Using VASP and LDA, we determined the electron affinity and band gap of 11 films with (110) faces. The table summarizes these results. The calculations were carried out on structures relaxed with r2SCAN.

| crystal | crystal structure | film | electron affinity (eV) | band gap (eV) |
|---|---|---|---|---|
| BAs(110) | zinc blende | 8.4 Å | 5.07 | 0.369 |
| CdGeAs2(110) | I-42d | 6.3 Å | 4.88 | 0.478 |
| Cd2TeSe(110) | Pmn2_1 | 8.0 Å | 4.69 | 0.907 |
| InAgSe2(110) | I-42d | 6.4 Å | 4.59 | 1.306 |
| SiO2(110) | rutile | 8.9 Å | 4.44 | 3.592 |
| SiGeO4(110) | C222_1 | 15.0 Å | 4.33 | 4.191 |
| GaAs(110) | zinc blende | 16.0 Å | 4.33 | 0.756 |
| MgZnO2(110) | P4/mmm | 12.7 Å | 3.53 | 1.331 |
| ThSiO4(110) | I4_1/amd | 10.1 Å | 3.19 | 4.121 |
| ScAlN2(110) | P4/mmm | 6.4 Å | 2.63 | 1.241 |
| SrF2(110) | fluorite | 16.3 Å | 1.15 | 5.631 |

Across the table, the band gap mostly decreased where the electron affinity increased. The tendency did not hold for SiGeO4(110) compared with ScAlN2(110): with a larger electron affinity (4.33 eV against 2.63 eV), SiGeO4(110) had a larger band gap, 4.191 eV against 1.241 eV. Among these crystals, the electron affinity was largest for BAs(110), with 5.07 eV, and smallest for SrF2(110), with 1.15 eV.